Calculations with optB88-vdW in VASP 6.6.1 have given us the formation energy, maximum zone-centre phonon frequency without LO shift and density of states near the Fermi level of 6 crystals of the Cu3Au type, which are set out in the table below.

| crystal | formation energy (eV/atom) | max. phonon at Γ, no LO shift (cm⁻¹) | DOS within 0.2 eV of the Fermi level (states/eV per atom) |
|---|---|---|---|
| TiIr3 | -0.7459 | 196.5 | 0.731 |
| TiNi3 | -0.4924 | 265.9 | 0.616 |
| TiAl3 | -0.3864 | 336.5 | 0.597 |
| Cu3Pt | -0.1434 | 221.5 | 0.420 |
| TiCu3 | 0.1096 | 221.8 | 1.457 |
| FeCu3 | 0.2261 | 240.3 | 1.486 |

We see no clear relation between the formation energy and the maximum zone-centre phonon frequency without LO shift in this table. The maximum zone-centre phonon frequency without LO shift ranges from 196.5 cm⁻¹ for TiIr3 up to 336.5 cm⁻¹ for TiAl3.